## Table of electron affinity, band gap and ionisation energy for films that contain selenium

For each of 12 films that contain selenium, the table gives electron affinity, band gap and ionisation energy. Values are results of PBE calculations carried out with GPAW 26.7.0. The input structures were relaxed with PBEsol prior to this work.

```
crystal            crystal structure                     film  electron affinity (eV)  band gap (eV)  ionisation energy (eV)
GeSe(11-20)                      R3m                   15.7 Å                   4.023           0.61                   4.633
CdSe(10-10)                        –  15 Å, Se at the surface                   4.581           1.07                   5.648
Mg2Zn2Se3O(11-20)                  –    8 Å, O at the surface                   3.441           2.26                   5.698
NaBiSe2(11-20)                   R3m                    9.8 Å                   3.807           1.38                   5.184
Hg2SeS(010)                       Cm                    8.5 Å                   4.546           0.96                   5.505
V2SeO4(010)                        –  12 Å, Se at the surface                   5.254           0.75                   6.001
PbSe(001)                  rock salt                   15.3 Å                   3.739           0.61                   4.344
BiSbSe3(010)                      Cc                   11.2 Å                   3.764           0.89                   4.656
GeSe2(110)                     I-42d                    8.2 Å                   4.208           1.44                   5.646
Mg4TeSeS2(11-20)                P3m1                    4.2 Å                   3.045           3.25                   6.293
ZnSe(110)                zinc blende                   11.9 Å                   3.861           1.79                   5.651
Pb3TeSe2(110)                 I4/mmm                    9.3 Å                   3.766           0.55                   4.313
```

In this table the band gap is largest for Mg4TeSeS2(11-20) and smallest for Pb3TeSe2(110), with values of 3.25 eV and 0.55 eV. In general, the ionisation energy is higher where the band gap is larger. The relation is a tendency, not a rule. The tendency does not hold for NaBiSe2(11-20) compared with V2SeO4(010). With a larger band gap (1.38 eV, against 0.75 eV for V2SeO4(010)), NaBiSe2(11-20) has a lower ionisation energy, 5.184 eV against 6.001 eV.